Calculated density, formation energy and volume per atom of crystals of space group P-4m2

For a first look at crystals of space group P-4m2, the table shows the density, formation energy and volume per atom of 7 of them, as calculated with PBE in GPAW 26.7.0.

| crystal | density (g/cm³) | formation energy (eV/atom) | volume per atom (Å³) |
|---|---|---|---|
| Li2FeTe2 | 4.2 | -0.4786 | 25.8 |
| KCuTeN2 | 4.3 | 0.7105 | 19.8 |
| HfSnS4 | 5.4 | -0.7501 | 21.9 |
| GeSn2C | 5.9 | 0.6251 | 22.5 |
| ScZnTlC2 | 6.6 | 0.6703 | 17.1 |
| Zr2HfGeO8 | 6.9 | -2.8272 | 11.2 |
| ReW6Mo | 17.8 | 0.0969 | 16.2 |

For this set of crystals, there is no clear link between the density and the formation energy.